# Computed work function and density of states near the Fermi level for films that contain palladium

For 7 films that contain palladium, the work function and density of states near the Fermi level were calculated with vdW-DF-cx, using SIESTA. The results are given in the following table. These calculations were performed on structures relaxed in advance with PBE.

\begin{tabular}{lrrrr}
\hline
crystal & crystal structure & film & work function (eV) & DOS within 0.2 eV of the Fermi level (states/eV per atom) \\
\hline
Sr4PdPb(100) & Pmn2\_1 & 10.7 Å & 1.35 & 0.6 \\
In3Ag2Au3Pd4(010) & Imm2 & 18.9 Å & 4.33 & 0.4 \\
Ni2Pd(11-20) & P-3m1 & 5.3 Å & 4.44 & 2.0 \\
NiPd(001) & Pmmn & 21.6 Å & 4.59 & 1.7 \\
PdPtSiGe(010) & Pmc2\_1 & 6.2 Å & 4.75 & 0.5 \\
PdPtSi2(010) & Pmc2\_1 & 18.2 Å & 4.78 & 0.4 \\
Pd4S(100) & P-42\_1c & 7.8 Å & 5.00 & 0.7 \\
\hline
\end{tabular}

The values in the table gave no indication that the density of states near the Fermi level depended on the work function in a systematic way. The largest work function in the table was found for Pd4S(100) (5.00 eV), the smallest for Sr4PdPb(100) (1.35 eV).